Crystals that contain magnesium: elastic constant C12, elastic constant C44, elastic constant C11 and minimum optical phonon frequency

We calculated the elastic constant C12, elastic constant C44, elastic constant C11 and minimum optical phonon frequency of 8 crystals that contain magnesium with SevenNet-0. The calculations were run in SevenNet 0.13.0. The results are in the table.

| crystal | C12 (GPa) | C44 (GPa) | C11 (GPa) | min. optical phonon at Γ (cm⁻¹) |
|---|---|---|---|---|
| MgHgS2 (R-3m) | 20.6 | 1 | 49 | 76.05 |
| Mg2SnSe3 (P-3m1) | 36.8 | 30 | 83 | 37.34 |
| MgHg5Se3S3 (P3m1) | 38.7 | 9 | 61 | 14.47 |
| Mg4CuSe5 (I4/mmm) | 39.8 | 27 | 98 | −62.05 |
| CaMg2Sn2S5 (I4/mmm) | 47.3 | 9 | 88 | 27.07 |
| MgZn2 (cubic Laves) | 50.3 | 13 | 66 | 62.12 |
| Mg4ZnO5 (R-3m) | 86.6 | 70 | 264 | 100.86 |
| MgCo7O8 (P3m1) | 92.2 | 23 | 139 | 33.19 |

We see no clear link between the elastic constant C44 and the minimum optical phonon frequency here. Of all the crystals, Mg4ZnO5 has the highest minimum optical phonon frequency (100.86 cm⁻¹). Mg4CuSe5 has the lowest minimum optical phonon frequency (−62.05 cm⁻¹). 3 crystals in the table contain selenium. Their mean minimum optical phonon frequency is −3.41 cm⁻¹. The other crystals have a mean minimum optical phonon frequency of 59.86 cm⁻¹. A negative value in this table marks an imaginary phonon frequency. If one appears, the structure is not stable in this form.